We report the defect formation energy, maximum atomic spin moment and maximum shift of a host atom of 9 nitrogen vacancies. All values were obtained from PBE calculations performed with the unnamed code.

```
crystal      crystal structure                                                    defect  defect formation energy (eV)  max. spin moment of an atom (μB)  max. shift of a host atom (Å)
NbVN2                     Pmm2        N vacancy (next to 2 Nb and 4 V), cell of 31 atoms                          3.69                              0.17                          0.062
Si3N4                    I-43d                               N vacancy, cell of 27 atoms                          3.42                              0.05                          0.079
ZnAl6SiN8                   Pm                 N vacancy (site 6 of 6), cell of 31 atoms                          5.82                              0.07                          0.079
Ta3Nb2VN6                   P3  N vacancy (next to 1 Nb, 3 Ta and 1 V), cell of 35 atoms                          2.97                              0.51                          0.091
Si2GeN4                  I-42d                               N vacancy, cell of 27 atoms                          3.95                              0.09                          0.102
MnFe7N2                 P4/mmm                               N vacancy, cell of 39 atoms                          1.36                              3.59                          0.238
Y2AlGa2InN6                 P1                 N vacancy (site 6 of 6), cell of 35 atoms                          2.56                              0.08                          0.279
Si2N2O                  Cmc2_1                               N vacancy, cell of 39 atoms                          5.29                              0.06                          0.289
LiSiNO                  Pca2_1                               N vacancy, cell of 31 atoms                          5.28                              0.07                          0.391
```

The largest maximum shift of a host atom in the table, 0.391 Å, belongs to the N vacancy in LiSiNO, and the smallest, 0.062 Å, to the N vacancy in NbVN2. A comparison of the maximum atomic spin moment with the maximum shift of a host atom yields no discernible pattern across this set.